The density and lattice parameter a shown here for 8 crystals of space group P-6m2 that contain tin come from WC calculations run in SIESTA. The column for mean atomic mass is derived from the formula alone.

```
crystal  mean atomic mass (u)  density (g/cm³)   a (Å)
MgSnN2                     43             5.31  3.7426
SnPF                       56             5.70  4.2374
InAu2Sn                   157            11.62  4.2815
GeSn                       96             5.44  4.3414
SnSbF                      86             7.02  4.5422
SnBiF                     116             8.83  4.6588
CaLiSn                     55             3.77  4.8774
GaCu6Sn                    71             9.07  5.3484
```

Across the table, knowing the lattice parameter a of a crystal says little about its density. Close in lattice parameter a (4.2374 Å and 4.2815 Å), SnPF and InAu2Sn are clearly apart in density (5.70 g/cm³ and 11.62 g/cm³). Of all entries, GaCu6Sn has the largest lattice parameter a, at 5.3484 Å, and MgSnN2 the smallest, at 3.7426 Å.